## Crystals that contain oxygen: band gap and maximum atomic spin moment

The table lists the band gap and maximum atomic spin moment of 8 crystals that contain oxygen. All values were calculated with PBE+U in SIESTA. Before these calculations, all structures had been relaxed with PBE.

```
crystal	structure	band gap (eV)	max. spin moment of an atom (μB)
Li4Mn3FeAs4O16	Pm	1.27	4.7
Li4MnFe3As4O16	Pm	1.20	4.7
V2Mn2O7	C2/m	0.97	4.5
SrNbCrGeO6	F-43m	1.67	2.8
CoH2SeO5	C2/c	2.17	2.7
CaNiSi2O6	C2/c	4.49	1.8
LiVNiO4	Cmcm	2.86	1.8
YTiAl2O6	Imm2	2.32	0.9
```

Averaged over the 3 crystals that contain manganese, the maximum atomic spin moment is 4.6 μB. Averaged over the rest, it is 2.0 μB. Crystals with a larger maximum atomic spin moment tend to have a smaller band gap. The trend is not strict. Compare Li4Mn3FeAs4O16 with V2Mn2O7. The maximum atomic spin moment is 4.7 μB for Li4Mn3FeAs4O16 and 4.5 μB for V2Mn2O7. The band gap, however, is 1.27 eV for Li4Mn3FeAs4O16 and 0.97 eV for V2Mn2O7, so that of Li4Mn3FeAs4O16 is larger.